Here we collect the electron affinity, ionisation energy and band gap of 13 sheets that contain zirconium. Every value was calculated with LDA, using VASP. The atomic positions and cell shapes were relaxed in advance, using PBE+D3(BJ).

| crystal | form | electron affinity (eV) | ionisation energy (eV) | band gap (eV) |
|---|---|---|---|---|
| ZrSe3 | single layer | 5.215 | 5.434 | 0.219 |
| ZrHfSe4 | single layer | 5.399 | 5.692 | 0.293 |
| ZrHf2Se6 | 3 layers | 5.456 | 5.652 | 0.196 |
| ZrHf2Se3S3 | 2 layers | 5.479 | 5.942 | 0.463 |
| ZrSnSe3S | single layer | 5.496 | 6.176 | 0.680 |
| ZrHfS4 | single layer | 5.551 | 6.524 | 0.972 |
| ZrHfSn2S8 | 2 layers | 5.634 | 6.737 | 1.103 |
| Zr2PtSnS8 | single layer | 5.672 | 6.494 | 0.822 |
| ZrS2 | 3 layers | 5.677 | 6.509 | 0.832 |
| ZrMo2O8 | 2 layers | 5.944 | 9.115 | 3.171 |
| ZrSn2S6 | 2 layers | 5.965 | 6.716 | 0.751 |
| ZrSn3Se8 | single layer | 6.005 | 6.150 | 0.145 |
| ZrSn3S8 | 2 layers | 6.169 | 6.745 | 0.576 |

On the whole, crystals with a larger band gap also have a higher ionisation energy, though not every pair follows this. Not every crystal fits, though. ZrS2 has a larger band gap than ZrSn3S8 (0.832 eV against 0.576 eV), yet a lower ionisation energy (6.509 eV against 6.745 eV). Looking down the band gap column, the largest value belongs to ZrMo2O8 (3.171 eV) and the smallest to ZrSn3Se8 (0.145 eV).